Maximum gap near the Fermi level, distance to the site's neighbours and change in volume per atom of 14 point defects in crystals that contain germanium, from PBEsol calculations in VASP.

| crystal | crystal structure | defect | max. gap near the Fermi level (eV) | mean distance to neighbours (Å) | change in volume (%) |
|---|---|---|---|---|---|
| ZrPtGe | half-Heusler | Ir-doped, cell of 24 atoms | 1.261 | 2.6322 | 0.048 |
| Ru4Si3Ge | R3 | As-doped, cell of 32 atoms | 0.204 | 2.7433 | 0.256 |
| MgZnGe2O6 | R3 | Ga-doped, cell of 40 atoms | 2.966 | 1.9823 | 0.264 |
| MgGeN2 | P3m1 | 25% Ga, +1.6% biaxial strain in the (0001) plane | 0.532 | 1.8574 | 0.583 |
| Si2GeSnO8 | Pm | In-doped, cell of 48 atoms | 2.394 | 2.0878 | 0.674 |
| K2Hg3Ge2S8 | C2 | 12.5% Cl | 0.841 | 2.2773 | 0.700 |
| Li2ZnGeO4 | Pc | 6.25% N | 1.964 | 1.9763 | 0.740 |
| SiGe4SnN8 | C2/m | 6.25% C | 0.968 | 2.0312 | 0.896 |
| SiGe2Sn3N8 | Pm | In-doped, cell of 28 atoms | 0.971 | 2.0862 | 1.026 |
| TiSiGe2N4O2 | P1 | 8.33% C | 1.506 | 1.9095 | 1.052 |
| Ge3Sn3N8 | Pm | 6.25% C | 0.307 | 2.0275 | 1.557 |
| Si3Ge3N8 | Imm2 | Ga-doped, cell of 28 atoms | 1.749 | 2.0283 | 1.961 |
| Si2GeN4 | I-42d | Sb-doped, cell of 28 atoms | 1.577 | 2.0766 | 4.880 |
| SiGeO4 | P2_1/c | 25% In | 2.354 | 2.0598 | 7.551 |

Of all entries, Ga-doped MgZnGe2O6 has the largest maximum gap near the Fermi level and As-doped Ru4Si3Ge the smallest maximum gap near the Fermi level, with 2.966 eV and 0.204 eV. Here, knowing maximum gap near the Fermi level says little about change in volume per atom.

5 crystals contain oxygen. Their mean maximum gap near the Fermi level is 2.237 eV, that of the others 0.934 eV. Despite close maximum gap near the Fermi level values of 2.394 eV and 2.354 eV, In-doped Si2GeSnO8 and SiGeO4 with 25% In differ clearly in change in volume per atom: 0.674 % and 7.551 %.